# Computed substitution energy, maximum atomic spin moment and distance to the site's neighbours for point defects in crystals that contain chlorine

For 10 point defects in crystals that contain chlorine, the table gives the substitution energy, maximum atomic spin moment and distance to the site's neighbours as obtained from rev-vdW-DF2 calculations carried out with VASP 6.6.1.

| crystal | crystal structure | defect | substitution energy (eV) | max. spin moment of an atom (μB) | mean distance to neighbours (Å) |
|---|---|---|---|---|---|
| ReNCl4 | I4 | Mo-doped, cell of 24 atoms | -0.02 | 0.153 | 1.71 |
| CrInCl2O2 | Pmm2 | V-doped, cell of 24 atoms | -0.77 | 2.964 | 2.06 |
| CrAlCl2O2 | Pmm2 | Co-doped, cell of 24 atoms | 2.38 | 2.657 | 2.07 |
| PbHClO | Pnma | Sb-doped, cell of 32 atoms | 1.91 | 0.325 | 2.21 |
| AlClO | Pmmn | P-doped, cell of 24 atoms | 8.99 | 0.291 | 2.40 |
| Bi2BrClO2 | P4mm | Pb-doped, cell of 24 atoms | 1.29 | 0.170 | 2.41 |
| TiCl3 | P6_3/mcm | Zr-doped, cell of 24 atoms | -0.60 | 0.148 | 2.50 |
| MgZnCl4 | P-4m2 | Au-doped, cell of 24 atoms | 5.70 | 0.406 | 2.53 |
| CdCl2 | R-3m | Ga-doped, cell of 36 atoms | 1.17 | 0.391 | 2.64 |
| SnCl2 | Pnma | Au-doped, cell of 24 atoms | 3.23 | 0.405 | 2.91 |

Knowing the maximum atomic spin moment of a crystal in this table tells us little about its substitution energy. Among the entries, 5 crystals contain oxygen. Their maximum atomic spin moment averages 1.281 μB, while the others average 0.301 μB. The largest maximum atomic spin moment in the table belongs to V-doped CrInCl2O2 (2.964 μB), the smallest to Zr-doped TiCl3 (0.148 μB).

We treat the defects as neutral and give their energies for the exchange of atoms with the pure elements.